The values below are volumes per atom of 11 crystals that contain bismuth, computed with PBE as implemented in the unnamed plane-wave code. Mean atomic masses are taken from the formulas, while all other values are calculated.

| crystal | volume per atom (Å³) | mean atomic mass (u) |
|---|---|---|
| Bi2Te (I4_1/amd) | 36.09 | 182 |
| BiTe (P6_3/mmc) | 42.61 | 168 |
| Bi2Te3 (P-6m2) | 38.20 | 160 |
| BiTe3 (Cmcm) | 34.12 | 148 |
| TaBiO (P4/nmm) | 20.36 | 135 |
| Bi2Se3 (P-6m2) | 34.33 | 131 |
| Si2BiTe5 (P3m1) | 29.76 | 113 |
| ScBiTe3S (P4/mmm) | 32.77 | 111 |
| GeBiS2Br (P4/mmm) | 23.93 | 85 |
| CsBi2H4 (P4/mmm) | 19.79 | 79 |
| BiC2 (P6/mmm) | 19.90 | 78 |

The volume per atom generally follows the mean atomic mass: a higher mean atomic mass mostly comes with a larger volume per atom. The tendency does not hold for TaBiO and ScBiTe3S. With 135 u against 111 u, TaBiO leads in mean atomic mass, while its volume per atom of 20.36 Å³ is smaller than the 32.77 Å³ of ScBiTe3S. Of all entries, BiTe has the largest volume per atom, 42.61 Å³, and CsBi2H4 the smallest, 19.79 Å³.